### Computed density and formation energy for crystals that contain bismuth

Calculations with rev-vdW-DF2 in VASP provided the density and formation energy of 13 crystals that contain bismuth, which are listed in the table below. Unlike the other columns, the mean atomic mass is obtained from the formula rather than from the calculations.

```
crystal            density (g/cm³)  mean atomic mass (u)  formation energy (eV/atom)
SnBiPS6 (R3)                 4.645                    61                     −0.2626
BiSbS3 (R3m)                 5.632                    85                     −0.4108
Ge2BiSb3Se8 (R3m)            6.103                    97                     −0.2699
BiSb3Se6 (Cm)                6.307                   105                     −0.3007
BiSbSe2S (Cm)                6.362                   104                     −0.3483
Ge2BiSb3Te8 (Pm)             6.534                   124                     −0.1254
BiSb3Te6 (Pm)                6.604                   134                     −0.1434
GaGe2BiTe5 (R3m)             6.648                   118                     −0.1368
GeSnBi2Te5 (R3m)             6.960                   139                     −0.1930
GeBi2As2I2 (R-3m)            7.009                   128                     −0.2580
GeBi2Se4 (R-3m)              7.453                   115                     −0.0865
SiPbBi2 (R3m)                8.054                   163                      0.3445
Bi4Se3 (R-3m)                8.293                   153                     −0.2759
```

The table shows a tendency for the density to be higher in crystals whose mean atomic mass is higher. The comparison of BiSb3Te6 with GeBi2Se4 departs from the trend: the mean atomic mass is 134 u for BiSb3Te6 and 115 u for GeBi2Se4, but the density is 6.604 g/cm³ and 7.453 g/cm³, so BiSb3Te6 has the lower value. BiSb3Te6 is less dense than GeBi2Se4 even though its atoms are heavier. The reason is that they occupy more room, 33.69 Å³ per atom against 25.67 Å³ for GeBi2Se4. The highest density in the table belongs to Bi4Se3 (8.293 g/cm³), the lowest to SnBiPS6 (4.645 g/cm³). Averaged over the 3 crystals that contain sulfur, the density is 5.546 g/cm³. For the remaining crystals the mean is 6.997 g/cm³.